## Computed volume per atom, formation energy and Fermi velocity for crystals that contain tungsten

The volume per atom, formation energy and Fermi velocity below are computed values. We got them with PBE in the unnamed code, for 9 crystals that contain tungsten.

| crystal | structure | volume per atom (Å³) | formation energy (eV/atom) | mean Fermi velocity (×10⁵ m/s) |
|---|---|---|---|---|
| WSi2 | fluorite | 17.02 | 0.52 | 4.85 |
| W2SiC | R-3m | 12.94 | 0.09 | 4.97 |
| WMo | R-3m | 16.41 | 0.39 | 6.61 |
| NiPtW2 | C2/m | 14.78 | 0.06 | 4.45 |
| Nb2W | P-3m1 | 17.30 | -0.04 | 4.80 |
| MnW | R-3m | 14.19 | 0.36 | 4.22 |
| NiAgW2 | Pmmm | 15.04 | 0.47 | 3.64 |
| WMo2 | P-3m1 | 15.91 | -0.01 | 7.56 |
| Ta2W | P-3m1 | 17.44 | -0.05 | 4.65 |

The Fermi velocity runs from 3.64 ×10⁵ m/s for NiAgW2 up to 7.56 ×10⁵ m/s for WMo2. Compare the Fermi velocity with the volume per atom. There's no clear pattern in this table.